Calculated outward shift of the neighbours and maximum shift of a host atom for a set of point defects in crystals that contain molybdenum

We report the outward shift of the neighbours and maximum shift of a host atom of 14 point defects in crystals that contain molybdenum. All values were obtained from PET-OMAD-S calculations performed with UPET.

| crystal | crystal structure | defect | mean outward shift of neighbours (Å) | max. shift of a host atom (Å) |
|---|---|---|---|---|
| Mo6SbS8 | R-3 | Sb-on-S antisite (next to 3 Mo and 1 Sb), cell of 30 atoms | 0.13 | 0.319 |
| Al5Mo | R-3c | Al vacancy (next to 9 Al and 3 Mo), cell of 47 atoms | -0.04 | 0.118 |
| WMo3N4 | P-6m2 | Mo vacancy (site 2 of 2), cell of 31 atoms | 0.00 | 0.109 |
| Al3Ru4Mo | I4/mmm | Mo vacancy, cell of 31 atoms | -0.02 | 0.072 |
| W2MoSi6 | Fmmm | Si-on-W antisite, cell of 27 atoms | 0.04 | 0.072 |
| HfMoN2 | P-6m2 | Hf-on-Mo antisite, cell of 36 atoms | 0.05 | 0.055 |
| InMo6As | Pm-3 | As-on-In antisite, cell of 32 atoms | -0.05 | 0.047 |
| TaNb4Mo5 | P4/mmm | Ta-on-Mo antisite (site 3 of 3), cell of 40 atoms | 0.04 | 0.037 |
| TaMoC2 | P-6m2 | Ta-on-Mo antisite, cell of 36 atoms | 0.03 | 0.033 |
| MoSi2 | I4/mmm | Mo vacancy, cell of 26 atoms | -0.03 | 0.030 |
| Mo | bcc | Mo vacancy, cell of 53 atoms | -0.03 | 0.028 |
| AlMo3 | Pm-3n | Mo-on-Al antisite, cell of 32 atoms | 0.02 | 0.019 |
| AlGaMo6 | Pm-3 | Al-on-Ga antisite, cell of 32 atoms | 0.00 | 0.004 |
| WMoB | P3m1 | W-on-Mo antisite, cell of 27 atoms | 0.00 | 0.003 |

The largest maximum shift of a host atom in the table, 0.319 Å, belongs to the Sb-on-S antisite in Mo6SbS8, and the smallest, 0.003 Å, to the W-on-Mo antisite in WMoB. For the crystals listed, the outward shift of the neighbours shows no evident dependence on the maximum shift of a host atom.